The data set contains 7 point defects in crystals that contain scandium. For each, the maximum gap near the Fermi level and change in volume per atom were calculated with PBEsol, using the unnamed plane-wave code.

```
crystal     crystal structure                      defect  max. gap near the Fermi level (eV)  change in volume (%)
ScFeBi2O6                  R3                    4.17% Cl                               0.834                10.848
ScSbO4                    I-4                     6.25% F                               1.748                 1.140
ScTaO4                   Pnc2  Hf-doped, cell of 24 atoms                               3.356                 0.425
Y6ScGaN8                 C2/m                     6.25% O                               0.350                 0.328
Sc2InN3                 P-3m1  Cd-doped, cell of 48 atoms                               0.808                 0.203
Sc2GaIn2N5                R3m   O-doped, cell of 40 atoms                               0.986                 0.028
LaScO3                   Pnma  Bi-doped, cell of 40 atoms                               3.785                -0.086
```

Within the table, the maximum gap near the Fermi level is largest for Bi-doped LaScO3, at 3.785 eV, and smallest for Y6ScGaN8 with 6.25% O, at 0.350 eV. No systematic connection between the maximum gap near the Fermi level and the change in volume per atom is apparent in these data. The 4 crystals that contain oxygen have a mean maximum gap near the Fermi level of 2.431 eV, compared with 0.715 eV for the others.